The table lists the distance to the site's neighbours and change in volume per atom of 14 copper-doped crystals that contain oxygen. All values were calculated with r2SCAN in the unnamed code.

| crystal | crystal structure | defect | mean distance to neighbours (Å) | change in volume (%) |
|---|---|---|---|---|
| CoPtO2 | R-3m | Cu-doped, cell of 28 atoms | 1.9583 | -0.67 |
| Li2ZrTeO6 | R3 | Cu-doped, cell of 40 atoms | 1.9690 | 0.85 |
| ZnCdO2 | P3m1 | Cu-doped, cell of 36 atoms | 2.0130 | -0.01 |
| ZnCd3O4 | P-43m | Cu-doped, cell of 32 atoms | 1.9651 | -0.10 |
| Al2CoO4 | spinel | Cu-doped, cell of 56 atoms | 1.9778 | -0.10 |
| La4MgS6O | P6_3mc | Cu-doped, cell of 48 atoms | 2.7222 | -0.29 |
| MgWO4 | P2/c | Cu-doped, cell of 24 atoms | 2.0838 | -0.18 |
| Mg2Zn5O7 | R3m | Cu-doped, cell of 42 atoms | 1.9816 | -0.08 |
| La2MgMnO6 | R-3 | Cu-doped, cell of 40 atoms | 2.0283 | -0.03 |
| Ga2O3 | C2/m | Cu-doped, cell of 30 atoms | 1.8700 | 0.07 |
| In2O3 | R-3c | Cu-doped, cell of 30 atoms | 2.0551 | -2.13 |
| NiMoO4 | P2/c | Cu-doped, cell of 24 atoms | 2.0579 | 0.52 |
| NiO | R-3m | Cu-doped, cell of 28 atoms | 2.1136 | 0.21 |
| CaZnO2 | P3m1 | Cu-doped, cell of 48 atoms | 2.0239 | -1.81 |

Of all the crystals, Cu-doped Li2ZrTeO6 has the largest change in volume per atom. It is 0.85 %. At the other end stands Cu-doped In2O3, with -2.13 %. Sort the crystals by distance to the site's neighbours. The change in volume per atom then rises and falls without a clear trend. The distance to the site's neighbours of Cu-doped MgWO4 is 2.0838 Å, close to the 2.0551 Å of Cu-doped In2O3. The change in volume per atom, however, is -0.18 % for Cu-doped MgWO4 and -2.13 % for Cu-doped In2O3.